Point defects in crystals that contain carbon: distance to the site's neighbours and density of states near the Fermi level

The table lists 8 point defects in crystals that contain carbon together with their distance to the site's neighbours and density of states near the Fermi level, calculated with PBE in CP2K 2026.2.

```
crystal  crystal structure                                             defect  mean distance to neighbours (Å)  DOS within 0.4 eV of the Fermi level (states/eV per atom)
Si4C                  C2/m                                            12.5% P                            1.829                                                       0.30
SiGe4C5                 Cm                         Al-doped, cell of 30 atoms                            2.007                                                       0.07
VMoC                    Cm  12.5% Nb, +1% biaxial strain in the (11-20) plane                            2.133                                                       0.50
Nb2C             CdI2 type                                              25% N                            2.191                                                       0.45
Nb2AlC            P6_3/mmc                                              25% B                            2.229                                                       0.37
Ti3CN2               P-3m1                                           16.7% Hf                            2.233                                                       0.37
ZrTa2C3               C2/m                                              25% W                            2.246                                                       0.32
Si9GeC2               P3m1                                           11.1% As                            2.421                                                       0.21
```

No systematic dependence of the density of states near the Fermi level on the distance to the site's neighbours can be discerned among the crystals listed.